Here we look at 8 point defects in crystals that contain silicon. For each of them the table gives the maximum atomic spin moment, density of states near the Fermi level and change in volume per atom, calculated with PBE in the unnamed code.

```
crystal      crystal structure                      defect  max. spin moment of an atom (μB)  DOS within 0.4 eV of the Fermi level (states/eV per atom)  change in volume (%)
Co2Ni2SiGe                  Pm                    12.5% Pt                             0.597                                                        0.7                   2.4
V5Si3                 P6_3/mcm  Mo-doped, cell of 32 atoms                             0.111                                                        1.0                   0.9
CoPtSi2                 Pmc2_1  Mn-doped, cell of 32 atoms                             0.984                                                        0.3                   0.3
Ta2VSi3C6                 P3m1                     4.17% N                             0.583                                                        0.4                  -0.3
TiSi                      Cmmm  Mn-doped, cell of 32 atoms                             2.424                                                        0.6                  -0.9
Pd4Pt2Si2Ge               Amm2  Fe-doped, cell of 36 atoms                             1.911                                                        0.3                  -1.2
BaSc4Si3                P4/mmm                    6.25% Mn                             3.644                                                        0.8                  -1.2
Zr2HfTiSi4                  Pm  Mn-doped, cell of 32 atoms                             2.871                                                        0.4                  -1.5
```

Crystals with a larger maximum atomic spin moment tend to have a smaller change in volume per atom. Co2Ni2SiGe with 12.5% Pt and Mo-doped V5Si3 are one example that goes against this tendency. Co2Ni2SiGe with 12.5% Pt has the larger maximum atomic spin moment (0.597 μB against 0.111 μB), but its change in volume per atom is larger: 2.4 % against 0.9 %. Among the crystals in the table, BaSc4Si3 with 6.25% Mn has the largest maximum atomic spin moment (3.644 μB), and Mo-doped V5Si3 has the smallest maximum atomic spin moment (0.111 μB).